Table of density of states near the Fermi level and work function: films that contain molybdenum

The density of states near the Fermi level and work function of 12 films that contain molybdenum were computed with GPAW 26.7.0, using r2SCAN, and are shown in the following table. The crystal structures had been relaxed with PBEsol before these calculations.

| crystal | crystal structure | film | DOS within 0.2 eV of the Fermi level (states/eV per atom) | work function (eV) |
|---|---|---|---|---|
| Ta3Co2Mo(110) | Fmm2 | 6.4 Å | 1.083 | 4.44 |
| TiMo(010) | – | 9 Å, Ti at the surface | 1.063 | 4.72 |
| WMo3(010) | Immm | 4.4 Å | 0.996 | 4.46 |
| Ta2W4Mo3(001) | – | 14 Å, Ta at the surface | 0.824 | 4.13 |
| MoP(11-20) | WC type | 9.6 Å | 0.810 | 4.59 |
| W2Mo(001) | – | 14 Å, W at the surface | 0.735 | 4.09 |
| Ru2W4Mo3(001) | – | 14 Å, Ru at the surface | 0.671 | 4.32 |
| MoC(11-20) | WC type | 4.3 Å | 0.578 | 4.25 |
| MoP2(100) | C2/m | 7.4 Å | 0.413 | 4.72 |
| WMoSi4(100) | Cmmm | 9.1 Å | 0.391 | 4.24 |
| Hf2TiMoC4(010) | C2/m | 7.9 Å | 0.311 | 3.54 |
| MoSi2(001) | I4/mmm | 15.6 Å | 0.188 | 4.58 |

Knowing the density of states near the Fermi level of a crystal in this table tells little about its work function.